Maximum zone-centre phonon frequency without LO shift and mean nearest-neighbour distance for crystals of space group P-6m2

Below are the maximum zone-centre phonon frequency without LO shift and mean nearest-neighbour distance of 7 crystals of space group P-6m2. These were computed, not measured. We used rVV10 as run in the unnamed plane-wave code.

```
crystal,"max. phonon at Γ, no LO shift (cm⁻¹)",mean nearest-neighbour distance (Å)
Zr3WTe8,218.56,2.91
NbMoTe4,256.74,2.80
ZnSnS2,347.30,2.46
ReSnS4,381.50,2.53
NbMo2SnS8,412.17,2.50
In2PN,447.58,2.35
AlBN2,1203.62,1.66
```

The mean nearest-neighbour distance ranged from 1.66 Å for AlBN2 to 2.91 Å for Zr3WTe8. Maximum zone-centre phonon frequency without LO shift and mean nearest-neighbour distance tended to move in opposite directions. A higher maximum zone-centre phonon frequency without LO shift usually came with a smaller mean nearest-neighbour distance. ReSnS4 went against this. Its maximum zone-centre phonon frequency without LO shift was higher than that of ZnSnS2 (381.50 cm⁻¹ against 347.30 cm⁻¹). Yet its mean nearest-neighbour distance was larger: 2.53 Å against 2.46 Å.